We calculated the formation energy and maximum atomic spin moment of 14 crystals of four elements with LDA. The calculations were run in CP2K. The results are in the table. The mean atomic mass is fixed by the formula. The calculations do not change it.

```
crystal     structure  formation energy (eV/atom)  mean atomic mass (u)  max. spin moment of an atom (μB)
ZrMn2SnO6          R3                      -2.287                  41.6                              4.61
ZrMn2PbO6          R3                      -2.276                  50.4                              4.40
Mg4CdNiO6        P2/m                      -2.161                  30.4                              1.49
Sc2CuSeS3       P-6m2                      -1.421                  46.9                              0.00
InCuSnO4         Imma                      -1.365                  51.6                              0.21
KTiPCl            R3m                      -1.137                  38.3                              0.92
Cr4S3Br4O        Pmm2                      -1.044                  53.3                              3.27
KTiPI             R3m                      -0.918                  61.2                              1.00
Cr4S3I4O         Pmm2                      -0.866                  69.0                              3.32
Cr2SbIBr2        Pmm2                      -0.422                  85.4                              3.72
Cr2BiIBr2        Pmm2                      -0.396                  99.9                              3.75
MgTiGe2Te5       P3m1                      -0.348                  95.0                              0.00
VGe2SbTe5        P3m1                      -0.089                 106.2                              2.56
CrCuIN            R3m                      -0.037                  64.1                              3.27
```

There is no clear trend between mean atomic mass and maximum atomic spin moment in this set of crystals. Of the crystals in the table, 3 contain titanium. On average, their maximum atomic spin moment is 0.64 μB. For the remaining ones it is 2.78 μB.